Using VASP with PBE, we calculated the volumes per atom for 11 crystals that contain tin. The table shows what came out. Unlike the other columns, the mean atomic mass is not calculated here but taken from the formula.

```json
[
  {"crystal": "SnPb3S4 (P1)", "volume per atom (Å³)": 26.7, "mean atomic mass (u)": 108.57},
  {"crystal": "Sn3As (P6/mmm)", "volume per atom (Å³)": 33.8, "mean atomic mass (u)": 107.76},
  {"crystal": "Ru4Sn (P4/mmm)", "volume per atom (Å³)": 20.3, "mean atomic mass (u)": 104.60},
  {"crystal": "NbSnSe4 (P4mm)", "volume per atom (Å³)": 33.2, "mean atomic mass (u)": 87.92},
  {"crystal": "GaSn4S3 (P4/nmm)", "volume per atom (Å³)": 26.0, "mean atomic mass (u)": 80.09},
  {"crystal": "Hf3SnS8 (R-3m)", "volume per atom (Å³)": 23.8, "mean atomic mass (u)": 75.89},
  {"crystal": "GeSn2N2 (C2/m)", "volume per atom (Å³)": 16.6, "mean atomic mass (u)": 67.61},
  {"crystal": "Ge2SnP2 (P4/mmm)", "volume per atom (Å³)": 23.5, "mean atomic mass (u)": 65.18},
  {"crystal": "Sn3S5 (P4/mmm)", "volume per atom (Å³)": 20.9, "mean atomic mass (u)": 64.55},
  {"crystal": "Ga2SnO2 (P6_3/mmc)", "volume per atom (Å³)": 15.6, "mean atomic mass (u)": 58.03},
  {"crystal": "SnF3 (ReO3 type)", "volume per atom (Å³)": 19.9, "mean atomic mass (u)": 43.93}
]
```

The mean atomic mass and the volume per atom mostly rise together here. Not every pair fits. Ru4Sn has a mean atomic mass of 104.60 u and Hf3SnS8 one of 75.89 u, so the mean atomic mass of Ru4Sn is higher, but the volume per atom of Ru4Sn is smaller: 20.3 Å³, compared with 23.8 Å³ for Hf3SnS8.